Films with (11-20) faces: electron affinity and band gap

This screening covers 8 films with (11-20) faces. For each crystal, the electron affinity and band gap were computed at the PBE level using GPAW.

```
crystal             crystal structure             film  electron affinity (eV)  band gap (eV)
LiHF2(11-20)                     R-3m            4.6 Å                   0.806           7.18
SiGe(11-20)                      R-3m  4.0 Å, H-capped                   2.974           2.07
MgZnO2(11-20)                     R3m            6.5 Å                   3.558           2.03
CdHgTeSe(11-20)                  P3m1            4.5 Å                   3.691           1.82
MgCd3Te2Se2(11-20)               P3m1            9.0 Å                   3.958           1.62
In3SbP2(11-20)                   P3m1            8.7 Å                   4.001           0.93
SrGaSiH(11-20)                   P3m1            8.4 Å                   3.357           0.70
AlGaSbP(11-20)                    R3m            6.2 Å                   4.714           0.20
```

Crystals with a larger electron affinity tend to have a smaller band gap. The trend is not strict. The trend does not hold for CdHgTeSe(11-20) and SrGaSiH(11-20). CdHgTeSe(11-20) has a larger electron affinity than SrGaSiH(11-20) (3.691 eV and 3.357 eV). Its band gap of 1.82 eV is still larger than the 0.70 eV of SrGaSiH(11-20). Of all crystals listed, LiHF2(11-20) has the largest band gap (7.18 eV). AlGaSbP(11-20) has the smallest band gap (0.20 eV).